## Crystals of two elements: mean nearest-neighbour distance and minimum direct gap

The table lists 12 crystals of two elements together with their mean nearest-neighbour distance and minimum direct gap, as calculated with optB86b-vdW in VASP. The mean atomic mass needs no calculation, since the formula fixes it.

\begin{tabular}{lrrr}
\hline
crystal & mean nearest-neighbour distance (Å) & minimum direct gap (eV) & mean atomic mass (u) \\
\hline
MoTe2 (P6\_3/mmc) & 2.73 & 1.031 & 117 \\
InSe (P6\_3/mmc) & 2.67 & 0.296 & 97 \\
BaSe3 (P-42\_1m) & 2.66 & 1.070 & 94 \\
SnS2 (P6\_3mc) & 2.59 & 1.386 & 61 \\
LiCl (rock salt) & 2.55 & 6.503 & 21 \\
MoSe2 (P6\_3/mmc) & 2.54 & 1.423 & 85 \\
CrSi2 (P6\_222) & 2.47 & 0.528 & 36 \\
MgS (wurtzite) & 2.45 & 3.449 & 28 \\
MoS2 (P6\_3/mmc) & 2.41 & 1.677 & 53 \\
ScN (zinc blende) & 2.11 & 2.390 & 29 \\
BeS (zinc blende) & 2.11 & 5.680 & 21 \\
BN (P-6m2) & 1.45 & 4.410 & 12 \\
\hline
\end{tabular}

None of the other crystals reaches the minimum direct gap of LiCl, which is 6.503 eV, and none goes below that of InSe, which is 0.296 eV. As a rough rule here, the larger the minimum direct gap, the lower the mean atomic mass.

A case that breaks the pattern is MoSe2 next to CrSi2. Its minimum direct gap is larger, 1.423 eV compared with 0.528 eV, and still its mean atomic mass is higher, 85 u compared with 36 u. Here is the minimum direct gap along one group: MoS2 1.677 eV, MoSe2 1.423 eV, MoTe2 1.031 eV. It decreases at every step.